# On the effective electron mass, mean nearest-neighbour distance and density of crystals of space group P6_3mc that contain carbon

Using SIESTA 5.4.2 with LDA, the effective electron mass, mean nearest-neighbour distance and density were computed for 6 crystals of space group P6_3mc that contain carbon. The table below summarises the results.

| crystal | electron mass (mₑ) | mean nearest-neighbour distance (Å) | density (g/cm³) |
|---|---|---|---|
| ZrSiC2 | 0.2 | 1.95 | 4.56 |
| HfSi2C3 | 0.6 | 1.93 | 6.30 |
| HfSiC2 | 0.3 | 1.94 | 7.48 |
| SiC | 0.4 | 1.88 | 3.24 |
| SnC | 0.1 | 2.18 | 6.83 |
| CuTeCN | 0.9 | 1.57 | 4.00 |

The effective electron mass and the mean nearest-neighbour distance generally moved in opposite directions: a larger effective electron mass mostly went with a smaller mean nearest-neighbour distance. One exception was HfSi2C3, whose effective electron mass of 0.6 mₑ was larger than the 0.4 mₑ of SiC, while its mean nearest-neighbour distance, 1.93 Å, was larger than that of SiC, 1.88 Å. The largest effective electron mass in the table was that of CuTeCN (0.9 mₑ), and the smallest was that of SnC (0.1 mₑ).